### Calculated mean nearest-neighbour distance, band gap and layer spacing for sheets that contain silver

In this exercise we look at 7 sheets that contain silver. Their mean nearest-neighbour distance, band gap and layer spacing were calculated with rev-vdW-DF2, using VASP 6.6.1, and are listed in the table.

```
crystal                             form  mean nearest-neighbour distance (Å)  band gap (eV)  layer spacing (Å)
Ag2IBr      turned 180°, I over a hollow                               2.7842          1.153              7.084
AlAgSb2Se5                      2 layers                               2.7287          0.000             15.840
AgBiPCl                         3 layers                               2.6882          0.000              7.258
Ga2AgSbS5                       2 layers                               2.4071          0.000             15.807
AgBiP2Se6                       2 layers                               2.3500          1.255              6.691
CrAgP2Se6                       2 layers                               2.3262          0.724              6.688
AgNO2                           2 layers                               1.4718          1.008              3.590
```

In most cases, a crystal with a larger layer spacing has a smaller band gap. Against this tendency, Ag2IBr has a larger layer spacing than CrAgP2Se6 (7.084 Å against 6.688 Å) and still a larger band gap (1.153 eV against 0.724 eV). Another case to look at is AgBiP2Se6 compared with AgNO2. Although AgBiP2Se6 has the larger layer spacing of the two, at 6.691 Å against 3.590 Å, its band gap is larger: 1.255 eV for AgBiP2Se6, 1.008 eV for AgNO2. Similar layer spacing does not mean similar band gap. For AgBiP2Se6 and CrAgP2Se6 the layer spacing is 6.691 Å and 6.688 Å, the band gap 1.255 eV and 0.724 eV.